## Results for crystals that contain gallium: Debye temperature and basal-plane phonon-limited hole mobility at 300 K

The values below were calculated, not measured. They cover Debye temperature and basal-plane phonon-limited hole mobility at 300 K for 8 crystals that contain gallium and were obtained with r2SCAN in VASP 6.6.1. For the mobility, the bands were fitted to HSE06 in VASP, and the electron–phonon couplings come from a GGA in Quantum ESPRESSO.

| crystal | structure | elastic Debye temperature (K) | basal-plane phonon-limited hole mobility at 300 K (cm²/(V s)) |
|---|---|---|---|
| Al2GaAs3 | I-4m2 | 385.0 | 244.8 |
| AlGa2As3 | I-4m2 | 363.6 | 310.9 |
| GaN | P4_2/mnm | 568.5 | 75.5 |
| Ga3AsP2 | I-4m2 | 401.6 | 358.7 |
| AlGa2As3 | P3m1 | 368.3 | 330.7 |
| AlGa2P3 | P3m1 | 480.6 | 202.1 |
| AlGa2Sb3 | I-4m2 | 277.4 | 766.2 |
| GaN | wurtzite | 637.8 | 66.9 |

The highest basal-plane phonon-limited hole mobility at 300 K was found for AlGa2Sb3, at 766.2 cm²/(V s). The lowest basal-plane phonon-limited hole mobility at 300 K was that of GaN (wurtzite), at 66.9 cm²/(V s). In most pairs of crystals, the one with the higher Debye temperature had the lower basal-plane phonon-limited hole mobility at 300 K. The comparison of Ga3AsP2 with AlGa2As3 (I-4m2) ran the other way. With 401.6 K against 363.6 K, Ga3AsP2 had the higher Debye temperature, yet its basal-plane phonon-limited hole mobility at 300 K of 358.7 cm²/(V s) was higher than the 310.9 cm²/(V s) of AlGa2As3 (I-4m2). A mean basal-plane phonon-limited hole mobility at 300 K of 370.9 cm²/(V s) was found for the 5 crystals that contain aluminium, and of 167.0 cm²/(V s) for the others.